Crystals that contain sulfur and their formation energy, maximum zone-centre phonon frequency without LO shift, effective hole mass and minimum direct gap

Let's start with the table. It has 15 crystals that contain sulfur, and the formation energy, maximum zone-centre phonon frequency without LO shift, effective hole mass and minimum direct gap for each come from calculations with rVV10 in the unnamed plane-wave code.

```
crystal     structure  formation energy (eV/atom)  max. phonon at Γ, no LO shift (cm⁻¹)  hole mass (mₑ)  minimum direct gap (eV)
Hf3TiS8         P-3m1                       -1.62                                327.60            0.75                    0.440
ZrPtS4           C2/m                       -0.99                                329.70            0.85                    0.688
W2MoS6           P3m1                       -0.92                                444.68            0.71                    1.408
GaSBr            Pmmn                       -0.79                                306.27            0.72                    1.364
InBiS3            R3m                       -0.57                                265.12            0.65                    1.030
ZnPbS2          P-6m2                       -0.53                                324.75            1.17                    0.352
PtSnS4           P2/m                       -0.51                                316.00            0.49                    1.087
InGeSb3S7        P3m1                       -0.43                                272.73            0.79                    0.553
GeBi2Sb2S7       P3m1                       -0.42                                262.72            0.41                    0.465
GeBiSb3S7        P3m1                       -0.39                                266.38            0.40                    0.431
InSbS            C2/m                       -0.37                                254.28            0.43                    0.819
Ge7SnSe7S          Pm                       -0.30                                279.61            0.44                    0.774
HgPbS2           P3m1                       -0.29                                254.89            0.67                    0.742
Ge4TeSe2S          Pm                       -0.24                                272.58            0.48                    0.735
H2C9S2I2N2        P-1                        0.08                               3104.72            2.89                    1.385
```

Now compare maximum zone-centre phonon frequency without LO shift with effective hole mass: crystals with a higher maximum zone-centre phonon frequency without LO shift mostly have a larger effective hole mass too. Against the trend, Ge7SnSe7S has a higher maximum zone-centre phonon frequency without LO shift than HgPbS2, 279.61 cm⁻¹ against 254.89 cm⁻¹, and an effective hole mass that is smaller, 0.44 mₑ against 0.67 mₑ. For effective hole mass, the two ends are H2C9S2I2N2 at 2.89 mₑ and GeBiSb3S7 at 0.40 mₑ.